# Values of density, mean nearest-neighbour distance and maximum zone-centre phonon frequency without LO shift in a set of crystals of space group R-3m

Below are PET-OMat-S values of density, mean nearest-neighbour distance and maximum zone-centre phonon frequency without LO shift for 10 crystals of space group R-3m, all calculated with UPET.

```
crystal	density (g/cm³)	mean nearest-neighbour distance (Å)	max. phonon at Γ, no LO shift (cm⁻¹)
CdGeN2	5.231	1.8850	872.23
CoPtO2	11.317	1.9375	696.15
Ga4C3	5.882	2.0260	636.39
CoCu5	7.452	2.3758	257.38
CuAuTe2	9.512	2.7907	125.80
NaCoO2	4.919	2.0483	569.16
Li2HCl	1.587	2.3183	742.54
Zr2Hf2NbN5	9.941	2.2477	531.25
Nb4Se3	7.649	2.6792	254.20
ZrCdBi2	8.993	3.2474	169.46
```

The maximum zone-centre phonon frequency without LO shift is usually lower where the mean nearest-neighbour distance is larger. Li2HCl runs against this trend: its mean nearest-neighbour distance is larger than that of Ga4C3 (2.3183 Å against 2.0260 Å), yet its maximum zone-centre phonon frequency without LO shift is higher (742.54 cm⁻¹ against 636.39 cm⁻¹). Values of maximum zone-centre phonon frequency without LO shift range from 125.80 cm⁻¹ for CuAuTe2 to 872.23 cm⁻¹ for CdGeN2.